Consider the 14 crystals that contain gallium in the table below, whose Young's modulus and mean nearest-neighbour distance have been obtained from PET-OMat-S calculations run in UPET 0.3.1. Calculations of this kind do not show whether all of these crystals can actually be made, and some of them exist only on paper.

```json
[
  {"crystal": "GaIn3Bi3As", "structure": "Pmm2", "Young's modulus (GPa)": 42.99, "mean nearest-neighbour distance (Å)": 2.8213},
  {"crystal": "SrAl2Ga2", "structure": "C2/m", "Young's modulus (GPa)": 63.85, "mean nearest-neighbour distance (Å)": 2.7774},
  {"crystal": "Ga3AlAs4", "structure": "Pm-3m", "Young's modulus (GPa)": 70.74, "mean nearest-neighbour distance (Å)": 2.6824},
  {"crystal": "Al2Ga2Sb3As", "structure": "C2", "Young's modulus (GPa)": 76.38, "mean nearest-neighbour distance (Å)": 2.5807},
  {"crystal": "Ga2In2As3P", "structure": "Pmm2", "Young's modulus (GPa)": 78.74, "mean nearest-neighbour distance (Å)": 2.5213},
  {"crystal": "Ga3InAs4", "structure": "P-43m", "Young's modulus (GPa)": 81.17, "mean nearest-neighbour distance (Å)": 2.5271},
  {"crystal": "GaAl3As4", "structure": "Pm-3m", "Young's modulus (GPa)": 95.97, "mean nearest-neighbour distance (Å)": 2.6628},
  {"crystal": "AlGa5As2P4", "structure": "P3m1", "Young's modulus (GPa)": 99.92, "mean nearest-neighbour distance (Å)": 2.3771},
  {"crystal": "Ti2GaRh", "structure": "Pmmm", "Young's modulus (GPa)": 100.99, "mean nearest-neighbour distance (Å)": 2.7384},
  {"crystal": "Ga5B2N7", "structure": "R3m", "Young's modulus (GPa)": 109.25, "mean nearest-neighbour distance (Å)": 1.7878},
  {"crystal": "Al2GaAsP2", "structure": "Cm", "Young's modulus (GPa)": 110.33, "mean nearest-neighbour distance (Å)": 2.4008},
  {"crystal": "AlGaIn2N4", "structure": "P-42m", "Young's modulus (GPa)": 204.79, "mean nearest-neighbour distance (Å)": 1.9981},
  {"crystal": "Ga6PN5", "structure": "P31m", "Young's modulus (GPa)": 227.67, "mean nearest-neighbour distance (Å)": 2.0065},
  {"crystal": "Sc2Al2GaInN6", "structure": "C2", "Young's modulus (GPa)": 264.97, "mean nearest-neighbour distance (Å)": 2.1048}
]
```

The Young's modulus is highest for Sc2Al2GaInN6, at 264.97 GPa, and lowest for GaIn3Bi3As, at 42.99 GPa. The Young's modulus and the mean nearest-neighbour distance tend to move in opposite directions: where the Young's modulus is higher, the mean nearest-neighbour distance is usually smaller.

Ti2GaRh and Ga2In2As3P go against this tendency. Ti2GaRh has the higher Young's modulus (100.99 GPa against 78.74 GPa), yet its mean nearest-neighbour distance is larger: 2.7384 Å against 2.5213 Å. For the 4 crystals that contain nitrogen, the Young's modulus averages 201.67 GPa, whereas the remaining crystals have a mean of 82.11 GPa. Compare Ga5B2N7 and Al2GaAsP2. Their Young's modulus is almost equal (109.25 GPa and 110.33 GPa), while the mean nearest-neighbour distance is 1.7878 Å for the first and 2.4008 Å for the second.